Table of band gap and ionisation energy for films with (001) faces that contain oxygen

The table lists 7 films with (001) faces that contain oxygen with their band gap and ionisation energy. We calculate all values with PBE in GPAW 26.7.0 with local orbitals. The crystal structures come from an earlier relaxation with PBEsol.

| crystal | crystal structure | film | band gap (eV) | ionisation energy (eV) |
|---|---|---|---|---|
| CaTiO3(001) | Pnma | 8.0 Å | 2.2 | 6.1 |
| Si5S2O8(001) | – | 9 Å, S at the surface | 3.2 | 6.7 |
| ZnO(001) | rock salt | 8.5 Å | 0.8 | 5.2 |
| TeO2(001) | P4_32_12 | 11.2 Å | 3.0 | 5.6 |
| TiO2(001) | I4_1/amd | 11.9 Å | 1.3 | 6.2 |
| SiO2(001) | – | 9 Å, O at the surface | 4.0 | 7.8 |
| Si5Se2O8(001) | – | 9 Å, Se at the surface | 2.6 | 6.1 |

The band gap of SiO2(001) is 4.0 eV. This is the largest value here. The smallest value belongs to ZnO(001), at 0.8 eV. Crystals with a larger band gap mostly have a higher ionisation energy as well. An exception is TeO2(001) against TiO2(001). Its band gap is larger (3.0 eV against 1.3 eV), yet its ionisation energy is lower (5.6 eV against 6.2 eV).